For 9 crystals of space group Cc that contain tellurium, I calculated lattice parameter c, density, band gap and volume per atom with PBEsol in the unnamed plane-wave code, and the table collects them.

| crystal | c (Å) | density (g/cm³) | band gap (eV) | volume per atom (Å³) |
|---|---|---|---|---|
| Ca2MgTe3 | 8.1960 | 3.413 | 2.746 | 39.5 |
| AlGa2Cd3Bi3Te3 | 7.8119 | 6.355 | 0.000 | 33.0 |
| ZnHg2Te3 | 7.7791 | 7.323 | 0.000 | 32.1 |
| ZnCd2Te3 | 7.7507 | 5.837 | 0.798 | 31.9 |
| ZnBeCdTe3 | 7.4094 | 5.710 | 1.544 | 27.6 |
| MgZnTeSe | 7.2911 | 4.519 | 1.706 | 27.2 |
| In2TeS2 | 7.1173 | 4.871 | 0.942 | 28.7 |
| AlGaTeS2 | 7.0561 | 3.826 | 1.935 | 25.0 |
| GaCuTeS | 6.8160 | 5.491 | 0.546 | 22.1 |

By and large, the volume per atom is larger for crystals whose lattice parameter c is larger. An exception shows up with ZnBeCdTe3, whose lattice parameter c of 7.4094 Å is larger than that of In2TeS2 (7.1173 Å). Its volume per atom, 27.6 Å³, is nonetheless smaller than the 28.7 Å³ of In2TeS2.